**Maximum zone-centre phonon frequency without LO shift, formation energy and mean nearest-neighbour distance of crystals that contain antimony**

I calculated the maximum zone-centre phonon frequency without LO shift, formation energy and mean nearest-neighbour distance of 13 crystals that contain antimony with PET-OMat-S, using UPET 0.3.1, and collect the results in the table below. The mean atomic mass follows from the formula and does not depend on the calculations.

\begin{tabular}{lrrrrr}
\hline
crystal & structure & max. phonon at Γ, no LO shift (cm⁻¹) & mean atomic mass (u) & formation energy (eV/atom) & mean nearest-neighbour distance (Å) \\
\hline
InAg2BiSb2 & R3m & 113 & 130.5 & 0.069 & 2.97 \\
Ag12Sn3Sb & Pmm2 & 137 & 110.8 & -0.015 & 2.98 \\
InGeSnSb3Te8 & Pm & 150 & 120.9 & -0.062 & 2.97 \\
Sn3Sb4 & P6\_3/m & 163 & 120.5 & 0.176 & 2.92 \\
MgScBiSb & P4/nmm & 242 & 100.0 & -0.379 & 3.07 \\
Ga2SbAs & Pmn2\_1 & 243 & 84.0 & -0.219 & 2.54 \\
TaNb3Sb2As2 & Pmm2 & 246 & 106.6 & -0.324 & 2.70 \\
AlGa2In3Sb6 & P31m & 274 & 103.5 & -0.105 & 2.75 \\
AlGa4In3Sb8 & Pm & 290 & 101.5 & -0.119 & 2.72 \\
Al4Sb2AsP & P1 & 384 & 57.2 & -0.308 & 2.49 \\
Al3SbAsP & P3m1 & 408 & 51.4 & -0.360 & 2.47 \\
In2B3Sb4P & R3m & 705 & 78.0 & 0.273 & 2.34 \\
GaB3SbN3 & R3m & 1250 & 33.2 & -0.427 & 1.60 \\
\hline
\end{tabular}

In this set, the mean nearest-neighbour distance is largest for MgScBiSb and smallest for GaB3SbN3, at 3.07 Å and 1.60 Å respectively. As a rule, though not without exception, a crystal with a larger mean nearest-neighbour distance has a lower maximum zone-centre phonon frequency without LO shift here. This does not hold for MgScBiSb and InAg2BiSb2. Although MgScBiSb has the larger mean nearest-neighbour distance (3.07 Å against 2.97 Å), its maximum zone-centre phonon frequency without LO shift (242 cm⁻¹) is higher than that of InAg2BiSb2 (113 cm⁻¹).